### Calculated maximum gap near the Fermi level and substitution energy of mercury-doped crystals that contain phosphorus

For 15 mercury-doped crystals that contain phosphorus, the table gives the maximum gap near the Fermi level and substitution energy, as calculated with PBEsol in VASP.

```
crystal     crystal structure                                                              defect  max. gap near the Fermi level (eV)  substitution energy (eV)
Al2AsP                   P3m1                                          Hg-doped, cell of 36 atoms                                1.40                       2.0
Ga3InP4                   R3m  Hg-doped, +3% biaxial strain in the (0001) plane, cell of 32 atoms                                0.55                       1.6
AlInP2                    R3m                                          Hg-doped, cell of 28 atoms                                1.11                       1.4
AlGaIn3P5                 R3m                                          Hg-doped, cell of 40 atoms                                0.81                       1.5
Al2In5P7                  R3m                                          Hg-doped, cell of 42 atoms                                0.91                       1.9
BP                zinc blende                                          Hg-doped, cell of 54 atoms                                0.42                       5.4
SrCdPI                   Pmm2                                          Hg-doped, cell of 32 atoms                                0.99                       0.0
Al5In3P8                   Cm                                          Hg-doped, cell of 32 atoms                                1.13                       2.1
AlGa2In3P6                 C2                                          Hg-doped, cell of 36 atoms                                1.05                       1.4
AlInAsP                   R3m                                          Hg-doped, cell of 28 atoms                                1.04                       1.4
GaInP2                    R3m                                          Hg-doped, cell of 32 atoms                                0.50                       1.2
Al2In3AsP4                 Cm                                          Hg-doped, cell of 30 atoms                                1.00                       1.3
Al2B3P5                    Cm                                          Hg-doped, cell of 30 atoms                                0.64                       1.7
AlGaInP3                 P3m1                                          Hg-doped, cell of 36 atoms                                0.85                       2.0
AlBP2                   P-4m2                                          Hg-doped, cell of 32 atoms                                0.29                       1.9
```

The substitution energy does not follow the maximum gap near the Fermi level in any clear way. The maximum gap near the Fermi level is largest for Hg-doped Al2AsP (1.40 eV) and smallest for Hg-doped AlBP2 (0.29 eV). The 3 crystals that contain boron have a mean maximum gap near the Fermi level of 0.45 eV, the others one of 0.95 eV.

Defect energies are given for neutral defects, with atoms exchanged with the pure elements.